A table of change in volume per atom and maximum atomic spin moment for point defects in crystals that contain cobalt

The change in volume per atom and maximum atomic spin moment of 13 point defects in crystals that contain cobalt were calculated with PBEsol in the unnamed code, and the results are collected in the following table.

```
crystal      crystal structure                      defect  change in volume (%)  max. spin moment of an atom (μB)
CrCoSi2                   P2_1                    6.25% Sn                   2.7                               0.5
ThCo2Si2                I4/mmm  As-doped, cell of 25 atoms                   0.5                               0.6
TiAlCo2                Heusler  Ir-doped, cell of 32 atoms                   1.4                               0.6
TaAlCo2                Heusler  Cd-doped, cell of 32 atoms                   0.9                               1.0
Cd2Co3Ni3N2               Pmmm                       25% O                   1.1                               1.0
AlCoCuRu                 I-4m2  Ga-doped, cell of 32 atoms                   0.7                               1.3
Co5Ir5Ru2                 P3m1                    16.7% Pt                   0.6                               1.7
Co                         fcc                    12.5% Hf                   9.9                               1.7
CoRu                      P3m1                    6.25% Fe                   0.1                               1.8
CoCuPt2                   Pmmm                    12.5% Pd                  -0.3                               2.0
Fe8Co5Ni3                 Cmmm  Ga-doped, cell of 32 atoms                  -1.0                               2.4
CoNiRu2                   Pmmm                    6.25% Fe                  -0.6                               2.5
FeCo                 CsCl type  Ga-doped, cell of 32 atoms                   0.3                               2.8
```

As a rule, though not without exceptions, a larger change in volume per atom goes together with a smaller maximum atomic spin moment in this table. One exception is Co with 12.5% Hf compared with As-doped ThCo2Si2. Its change in volume per atom of 9.9 % exceeds the 0.5 % of As-doped ThCo2Si2, while its maximum atomic spin moment of 1.7 μB is larger than the 0.6 μB of As-doped ThCo2Si2. The change in volume per atom is largest for Co with 12.5% Hf, at 9.9 %, and smallest for Ga-doped Fe8Co5Ni3, at -1.0 %.